For 16 films with (11-20) faces, minimum direct gap, electron affinity and ionisation energy were computed with SIESTA 5.4.2 at the WC level and are collected below. Prior to these calculations, the geometries were relaxed using PBE.

| crystal | crystal structure | film | minimum direct gap (eV) | electron affinity (eV) | ionisation energy (eV) |
|---|---|---|---|---|---|
| Si2GeC(11-20) | R3m | 3.5 Å | 0.95 | 4.15 | 4.754 |
| InCuSeS(11-20) | P3m1 | 8.0 Å | 0.33 | 4.66 | 4.989 |
| Ga2AsP(11-20) | R3m | 4.0 Å | 1.96 | 3.55 | 5.395 |
| CsK3Cl4(11-20) | R-3m | 9.2 Å | 4.69 | 0.76 | 5.452 |
| BN(11-20) | wurtzite | 3.8 Å | 2.66 | 4.13 | 6.259 |
| SiGe3Sn2(11-20) | P3m1 | 4.2 Å, H-capped | 2.03 | 3.21 | 4.945 |
| Si5Ge(11-20) | P3m1 | 7.8 Å, H-capped | 1.16 | 3.49 | 4.649 |
| MgZnCdTe3(11-20) | P3m1 | 6.8 Å | 1.97 | 3.50 | 5.469 |
| ZnAlInO4(11-20) | R3m | 6.6 Å | 1.80 | 4.47 | 6.213 |
| SiC(11-20) | wurtzite | 9.3 Å, H-capped | 2.76 | 2.32 | 5.083 |
| HgSnCO(11-20) | R3m | 3.6 Å | 0.98 | 4.08 | 4.913 |
| Ca2ClF3(11-20) | R3m | 5.9 Å | 5.39 | 0.81 | 6.185 |
| In2SbP(11-20) | P3m1 | 8.9 Å | 1.08 | 3.79 | 4.865 |
| MgZnO2(11-20) | P3m1 | 8.2 Å | 2.14 | 3.38 | 5.521 |
| HfSiC2(11-20) | R3m | 6.6 Å | 0.80 | 2.80 | 3.558 |
| Zn5Te3Se2(11-20) | R3m | 8.5 Å | 1.90 | 3.51 | 5.414 |

Crystals with a larger minimum direct gap tend to have a higher ionisation energy as well. Compared with ZnAlInO4(11-20), SiC(11-20) has a larger minimum direct gap (2.76 eV versus 1.80 eV) and yet a lower ionisation energy (5.083 eV versus 6.213 eV).